### Crystals that contain silicon: calculated maximum atomic spin moments

I calculated the maximum atomic spin moments of 13 crystals that contain silicon with PBE, using SIESTA, and collect the results in the table below. The structures used here had been relaxed with PBEsol in advance. I obtained the mean atomic mass from the chemical formula alone, not from the calculations.

| crystal | structure | mean atomic mass (u) | max. spin moment of an atom (μB) |
|---|---|---|---|
| TaMnSi2Pb2 | C2/m | 117.74 | 3.6 |
| LaCoPtSi2 | I-4m2 | 89.82 | 0.9 |
| Ta2NbCo3SiGe2 | Amm2 | 89.44 | 0.4 |
| PdRuSi | P-62m | 78.52 | 0.0 |
| FeWSi2 | Amm2 | 73.96 | 1.1 |
| Co3PtSi4 | Amm2 | 60.53 | 0.4 |
| Fe2SiGe3 | Fmm2 | 59.61 | 1.3 |
| YMnSi | P4/nmm | 57.31 | 2.1 |
| Co4SiGe | Pmc2_1 | 56.07 | 0.5 |
| CoNiSiGe | Pmm2 | 54.59 | 0.5 |
| NbMnSi2 | P2_1 | 51.00 | 1.4 |
| La2NiSiO6 | P4/mmm | 46.06 | 0.5 |
| CrFe4SiB2 | I4/mcm | 40.64 | 1.5 |

In this table I find no clear relation between the mean atomic mass and the maximum atomic spin moment.